### Calculated formation energy and mean nearest-neighbour distance for crystals of space group P2/m

For 9 crystals of space group P2/m, the formation energy and mean nearest-neighbour distance given below were calculated with PBEsol using Quantum ESPRESSO. The formula alone fixes the mean atomic mass, so this column is not a calculated result.

```
crystal     formation energy (eV/atom)  mean atomic mass (u)  mean nearest-neighbour distance (Å)
CaHfCd4Sb4                       -0.19                 115.5                               2.9200
AgAuRh2                           0.21                 127.7                               2.7584
Co5Pt                             0.01                  81.6                               2.4550
Si3Sn                             0.11                  50.7                               2.4135
TiNi2RuSi8                       -0.35                  40.9                               2.3396
YSc2N3                           -1.96                  36.8                               2.2767
HfTiNb2N4                        -1.59                  58.5                               2.1604
ScGa2InN4                        -0.53                  44.4                               2.1523
ScInCu2O4                        -1.78                  43.9                               1.8990
```

Comparing any two crystals, the one with the larger mean nearest-neighbour distance usually has the higher formation energy too. The tendency does not hold for CaHfCd4Sb4 and Si3Sn. Although CaHfCd4Sb4 has the larger mean nearest-neighbour distance, 2.9200 Å compared with 2.4135 Å, its formation energy of -0.19 eV/atom is lower than the 0.11 eV/atom of Si3Sn. YSc2N3 and ScGa2InN4 form a further exception: YSc2N3 has the larger mean nearest-neighbour distance (2.2767 Å against 2.1523 Å), yet its formation energy of -1.96 eV/atom is lower than the -0.53 eV/atom of ScGa2InN4.

Whether every crystal listed here can actually be made is not settled by these calculations, and some are purely hypothetical.